The following elastic constant C33, longitudinal speed of sound and elastic constant C12 of 14 crystals of space group P4/mmm were calculated with MACE 0.3.16 at the MACE-MPA-0+D3(BJ) level.

| crystal | C33 (GPa) | longitudinal speed of sound (km/s) | C12 (GPa) |
|---|---|---|---|
| LiAgCl2 | 61.8 | 3.8 | 33.6 |
| Ba2InSbO6 | 194.2 | 5.7 | 73.2 |
| Ba2YBiO6 | 227.4 | 5.4 | 95.9 |
| NaTaSO2 | 232.6 | 6.6 | 71.3 |
| Ba2TiPbO6 | 239.8 | 5.8 | 87.2 |
| Ba2YTaO6 | 262.8 | 5.9 | 99.9 |
| Sr2ZrPbO6 | 275.1 | 6.1 | 112.5 |
| KLaSn2O6 | 299.5 | 6.6 | 77.6 |
| HfTiPb2O6 | 315.6 | 5.7 | 129.4 |
| Cs2TaNbO6 | 323.3 | 6.5 | 93.7 |
| NaLaTi2O6 | 333.3 | 8.1 | 101.6 |
| BaSr2Hf3O9 | 336.8 | 6.3 | 84.2 |
| SrCaHf2O6 | 359.4 | 6.5 | 82.2 |
| Na2TaNbO6 | 413.8 | 7.7 | 77.0 |

The elastic constant C33 ranges from 61.8 GPa for LiAgCl2 to 413.8 GPa for Na2TaNbO6. In general, the longitudinal speed of sound is higher where the elastic constant C33 is higher. Compare HfTiPb2O6 with NaTaSO2: the elastic constant C33 is 315.6 GPa against 232.6 GPa, while the longitudinal speed of sound is 5.7 km/s against 6.6 km/s, so the longitudinal speed of sound of HfTiPb2O6 is lower despite its higher elastic constant C33. BaSr2Hf3O9 is also an exception: its elastic constant C33 of 336.8 GPa is higher than the 299.5 GPa of KLaSn2O6, yet its longitudinal speed of sound of 6.3 km/s is lower than that of KLaSn2O6 (6.6 km/s). With elastic constants C33 of 333.3 GPa and 336.8 GPa, NaLaTi2O6 and BaSr2Hf3O9 are almost alike in elastic constant C33, yet their longitudinal speeds of sound differ clearly: 8.1 km/s against 6.3 km/s. For the 3 crystals that contain hafnium, the mean elastic constant C33 comes to 337.3 GPa, while the other crystals give 260.3 GPa.